# Computed maximum gap near the Fermi level and defect formation energy for selected point defects in crystals that contain sulfur

In the table, 9 point defects in crystals that contain sulfur appear with their maximum gap near the Fermi level and defect formation energy. Each value was calculated with rev-vdW-DF2 in CP2K.

```
crystal    crystal structure                                                                                         defect  max. gap near the Fermi level (eV)  defect formation energy (eV)
W3MoS8                  Pmm2                                               Mo-on-W antisite (site 1 of 3), cell of 24 atoms                                0.88                        -0.131
PdPtSe2S2                P-1                                      Se-on-S antisite (next to 2 Pd and 1 S), cell of 24 atoms                                0.30                         0.281
PtSnSe2S2               P3m1                                                             S-on-Sn antisite, cell of 24 atoms                                0.48                         1.280
K2Sb4S7                 C2/c                                                      S vacancy (site 1 of 4), cell of 25 atoms                                0.83                         1.571
Ge2TeS                   R3m                                              Te-on-Ge antisite (6-fold site), cell of 28 atoms                                0.35                         1.661
PtSnS4                  P2/m  S vacancy (next to 2 Pt and 1 Sn), −2.25% biaxial strain in the (001) plane, cell of 23 atoms                                0.32                         2.038
ZnCdHgS3                  C2                                               Hg-on-S antisite (site 1 of 4), cell of 24 atoms                                0.50                         2.255
W3Se2S4                 P3m1                                                      S vacancy (site 1 of 4), cell of 35 atoms                                0.37                         3.632
Hf5SeS9                 P3m1                                                      S vacancy (site 8 of 9), cell of 44 atoms                                0.39                         4.519
```

Comparing the columns for maximum gap near the Fermi level and defect formation energy revealed no clear tendency in either direction. The maximum gap near the Fermi level was largest for the Mo-on-W antisite in W3MoS8 and smallest for the Se-on-S antisite in PdPtSe2S2, with values of 0.88 eV and 0.30 eV. The defects were neutral, and their energies were for atoms exchanged with the pure elements.